## Refractive index, maximum zone-centre phonon frequency without LO shift and band gap across crystals that contain oxygen

This page collects 6 crystals that contain oxygen together with their refractive index, maximum zone-centre phonon frequency without LO shift and band gap, which we calculated with PBE using VASP.

```
crystal,long-wavelength refractive index,"max. phonon at Γ, no LO shift (cm⁻¹)",band gap (eV)
SrTi2SnO6 (P4mm),2.42,837.1,1.188
CsNaTa2O6 (P4/mmm),2.41,812.7,2.042
Zr2SnPbO6 (P4/mmm),2.69,726.4,2.061
Mg4HfSiO8 (C2/m),1.83,716.9,3.296
LaGaO3 (R-3c),2.23,661.4,3.327
TlClO4 (F-43m),1.59,993.6,4.557
```

Crystals with a higher refractive index mostly have a smaller band gap, although the trend is not strict. One exception to this is Zr2SnPbO6, which has a higher refractive index than SrTi2SnO6 (2.69 against 2.42), yet its band gap of 2.061 eV is larger than the 1.188 eV of SrTi2SnO6. The band gap ranges from 1.188 eV for SrTi2SnO6 up to 4.557 eV for TlClO4.

With PBE, calculated band gaps tend to come out smaller than the measured values.